Listed are 11 point defects in crystals that contain arsenic together with their defect formation energy and maximum gap near the Fermi level. The values were calculated in GPAW with PBEsol.

| crystal | crystal structure | defect | defect formation energy (eV) | max. gap near the Fermi level (eV) |
|---|---|---|---|---|
| AlInAsP | Cc | As-on-P antisite, cell of 32 atoms | 0.193 | 1.20 |
| Al3SbAs2 | I-4m2 | As-on-Sb antisite, cell of 30 atoms | -0.698 | 1.19 |
| MgSiAs2 | I-42d | Li interstitial, cell of 33 atoms | 0.289 | 0.97 |
| Al5InAs6 | P3m1 | In-on-Al antisite (site 4 of 5), cell of 48 atoms | 0.509 | 0.92 |
| AlGa4As5 | I-4 | Al-on-Ga antisite, cell of 30 atoms | -0.235 | 0.79 |
| Al3Ga5As8 | Cm | Li interstitial, cell of 33 atoms | 0.105 | 0.78 |
| AlAs | wurtzite | As interstitial, cell of 37 atoms | 3.545 | 0.63 |
| B2AsP | P-4m2 | P interstitial, cell of 33 atoms | 6.012 | 0.43 |
| AlIn4AsP4 | R3m | P-on-In antisite (site 4 of 4), cell of 30 atoms | 1.888 | 0.28 |
| Sb3AsSe3 | R3m | Sb-on-Se antisite, cell of 28 atoms | 0.975 | 0.24 |
| Al3As2P | I-4m2 | As-on-Al antisite (next to 4 As), cell of 54 atoms | 2.291 | 0.23 |

With 1.20 eV, the As-on-P antisite in AlInAsP shows the largest maximum gap near the Fermi level of the set, while the As-on-Al antisite in Al3As2P, with 0.23 eV, shows the smallest. In general, a larger maximum gap near the Fermi level goes together with a lower defect formation energy in this set, although the relation is not strict. One departure from this pattern concerns the As interstitial in AlAs and the Sb-on-Se antisite in Sb3AsSe3. The maximum gap near the Fermi level of the As interstitial in AlAs is larger (0.63 eV against 0.24 eV), while its defect formation energy is higher (3.545 eV against 0.975 eV). These are neutral defects. Their energies are referenced to atoms exchanged with the pure elements.